### Table of density, mean nearest-neighbour distance and formation energy for crystals that contain sulfur

Calculations with PBE+D3(BJ) in VASP gave the density, mean nearest-neighbour distance and formation energy of 12 crystals that contain sulfur. These values are collected in the table. Unlike the other columns, the mean atomic mass is fixed by the formula. It was not calculated.

<table>
<tr><th>crystal</th><th>density (g/cm³)</th><th>mean nearest-neighbour distance (Å)</th><th>formation energy (eV/atom)</th><th>mean atomic mass (u)</th></tr>
<tr><td>BiSbTe2S (Cm)</td><td>6.924</td><td>2.92</td><td>-0.2249</td><td>124</td></tr>
<tr><td>NbW3Se7S (P3m1)</td><td>8.584</td><td>2.53</td><td>-0.6620</td><td>102</td></tr>
<tr><td>Hf2TaSe4S2 (Cm)</td><td>7.634</td><td>2.57</td><td>-1.2453</td><td>102</td></tr>
<tr><td>NbW2MoSe4S4 (P-6m2)</td><td>7.361</td><td>2.48</td><td>-0.8144</td><td>83</td></tr>
<tr><td>Zr2TeSe2S (P3m1)</td><td>5.590</td><td>2.69</td><td>-1.1544</td><td>83</td></tr>
<tr><td>AlIn2Te2S2 (P3m1)</td><td>5.006</td><td>2.63</td><td>-0.4133</td><td>82</td></tr>
<tr><td>Mo4Te3SeS4 (Pm)</td><td>6.554</td><td>2.48</td><td>-0.6714</td><td>81</td></tr>
<tr><td>NbW3SeS7 (P3m1)</td><td>7.294</td><td>2.43</td><td>-0.9394</td><td>79</td></tr>
<tr><td>TaMo2SnSe3S5 (P3m1)</td><td>6.242</td><td>2.50</td><td>-0.6625</td><td>74</td></tr>
<tr><td>TaWMo2S8 (Pmm2)</td><td>6.387</td><td>2.41</td><td>-1.0242</td><td>68</td></tr>
<tr><td>Ti3Se4S2 (P3m1)</td><td>4.902</td><td>2.48</td><td>-1.2192</td><td>58</td></tr>
<tr><td>SbPS4 (P3m1)</td><td>3.848</td><td>2.49</td><td>-0.1136</td><td>47</td></tr>
</table>

Crystals with a larger mean nearest-neighbour distance mostly have a higher mean atomic mass as well. SbPS4 is an exception. Its mean nearest-neighbour distance is larger than that of NbW3SeS7, 2.49 Å against 2.43 Å. Yet its mean atomic mass is lower, 47 u against 79 u.